## Calculated volume per atom and density of crystals of four elements

For 8 crystals of four elements, the volume per atom and density are given in the following table. The values were obtained from calculations with PBE in VASP.

```
crystal      structure  volume per atom (Å³)  density (g/cm³)
Ga2In2AsP3         R3m                 24.34            4.579
Cs2Cu2IBr5        Fmm2                 34.68            4.402
Sc3GaInN5           Cm                 11.53            5.610
Ti6TaVC4            Cm                 13.12            5.982
ZrTiNbN3          Imm2                 10.88            6.972
MnFe2CoNi8      P4/mmm                 11.18            8.600
Al3Ga2BP6         P3m1                 19.38            2.978
Zn3PbTe2Se2        R3m                 31.74            5.340
```

When the crystals are compared in pairs, the one with the higher density usually has the smaller volume per atom. An exception to this tendency is formed by Zn3PbTe2Se2 and Al3Ga2BP6. The density of Zn3PbTe2Se2 is higher (5.340 g/cm³ against 2.978 g/cm³), yet its volume per atom (31.74 Å³) is larger than that of Al3Ga2BP6 (19.38 Å³). Although Zn3PbTe2Se2 has the larger volume per atom, it is the denser of the two. This is explained by the heavier atoms of Zn3PbTe2Se2: the mean atomic mass is 102.1 u, compared with 34.8 u for Al3Ga2BP6. The highest density in the table is found for MnFe2CoNi8 (8.600 g/cm³), and the lowest density for Al3Ga2BP6 (2.978 g/cm³). The 3 crystals that contain gallium have a mean density of 4.389 g/cm³. For the others, a mean of 6.259 g/cm³ is found.